The following table covers 12 oxygen vacancies. The defect formation energy, maximum shift of a host atom and outward shift of the neighbours given there were calculated in SevenNet with SevenNet-0.

```
crystal    crystal structure                                               defect  defect formation energy (eV)  max. shift of a host atom (Å)  mean outward shift of neighbours (Å)
TiIrO4                  Cmmm  O vacancy (next to 2 Ir and 1 Ti), cell of 23 atoms                           2.7                            0.3                                 0.120
ZnCdO2                  P3m1           O vacancy (next to 4 Zn), cell of 31 atoms                           3.9                            0.3                                 0.256
GeSn3O8                 Pmmm            O vacancy (site 4 of 4), cell of 23 atoms                           4.4                            0.2                                -0.022
TiO                     C2/m            O vacancy (site 1 of 3), cell of 29 atoms                           5.8                            0.2                                 0.150
BaLaGaO4                I4mm           O vacancy (next to 1 Ga), cell of 34 atoms                           4.7                            0.9                                -0.932
SiGeSnO6                  P1            O vacancy (site 5 of 6), cell of 26 atoms                           4.4                            0.5                                -0.257
Zr2SiGeO8                I-4           O vacancy (next to 1 Si), cell of 23 atoms                           6.1                            0.2                                -0.193
SnO2                P4_2/nmc                          O vacancy, cell of 23 atoms                           1.0                            0.2                                -0.133
TiO2                P4_2/mnm                          O vacancy, cell of 23 atoms                           4.2                            0.3                                 0.275
Rh2O3                   R-3c                          O vacancy, cell of 39 atoms                           1.7                            0.1                                -0.029
Mg5Zn3O8                C2/m            O vacancy (site 3 of 4), cell of 31 atoms                           5.3                            0.5                                -0.078
CuO                 P4_2/mmc                          O vacancy, cell of 31 atoms                           1.7                            0.2                                -0.168
```

The outward shift of the neighbours does not follow the maximum shift of a host atom in any clear way here. Taking separately the 3 crystals that contain titanium, I find a mean outward shift of the neighbours of 0.182 Å, compared with -0.173 Å for the other crystals.

The defect energies are for neutral defects, with atoms exchanged with the pure elements.